We calculated the volume per atom and band gap on the k-point mesh of 11 crystals of four elements with PBE+U, using VASP 6.6.1, and collected the results in this table. Gaps under 0.1 eV are given as zero. The mean atomic mass isn't a calculated result. It follows directly from the formula. Not all of these crystals are necessarily possible to make. Calculations of this kind can't tell, and some of them exist only on paper.

```
crystal	mean atomic mass (u)	volume per atom (Å³)	gap on the k-point mesh (eV)
Cr3Co4CuO12 (Im-3)	32.4	9.33	0.00
Gd6Hg4PdRh12 (Im-3m)	134.2	19.70	0.00
Ba3CrRu2O9 (P6_3/mmc)	54.0	13.51	0.00
EuEr4Fe2B7 (Cmmm)	72.0	15.46	0.00
Sr2MnIrO6 (P2_1/c)	51.8	13.07	0.17
Ca3MnOs2O9 (Cmcm)	46.6	12.62	0.31
Sr3CoRu2O9 (P-1)	44.5	12.83	0.39
Sr3NbV2O9 (P1)	40.1	13.06	0.82
HoV2InO8 (P4/nnc)	42.5	11.62	1.41
MnAlFeO4 (Pnma)	28.8	11.22	1.57
K2MnCrF8 (P2_1/c)	28.1	14.96	1.68
```

On the whole, a higher mean atomic mass goes along with a smaller band gap on the k-point mesh in this table. Ca3MnOs2O9 and Cr3Co4CuO12 go against the trend. With 46.6 u against 32.4 u, Ca3MnOs2O9 has the higher mean atomic mass, yet its band gap on the k-point mesh of 0.31 eV is larger than the 0.00 eV of Cr3Co4CuO12.